# Calculated degree of spin polarisation near the Fermi level and formation energy for crystals of space group C2/m

This table lists the degree of spin polarisation near the Fermi level and formation energy of 6 crystals of space group C2/m, calculated with PBEsol in VASP.

\begin{tabular}{lrr}
\hline
crystal & degree of spin polarisation (\%) & formation energy (eV/atom) \\
\hline
YbEuMg4Bi4 & 90.15 & -0.589 \\
Co3Se4 & 14.63 & -0.342 \\
Fe3Se4 & 23.03 & -0.309 \\
EuZrC4 & 41.92 & -0.101 \\
MnCo2Ni3 & 51.19 & 0.005 \\
Co2Ni3Cu & 62.37 & 0.030 \\
\hline
\end{tabular}

No systematic connection between the degree of spin polarisation near the Fermi level and the formation energy is apparent in these data. Within the table, the degree of spin polarisation near the Fermi level is highest for YbEuMg4Bi4, at 90.15 %, and lowest for Co3Se4, at 14.63 %.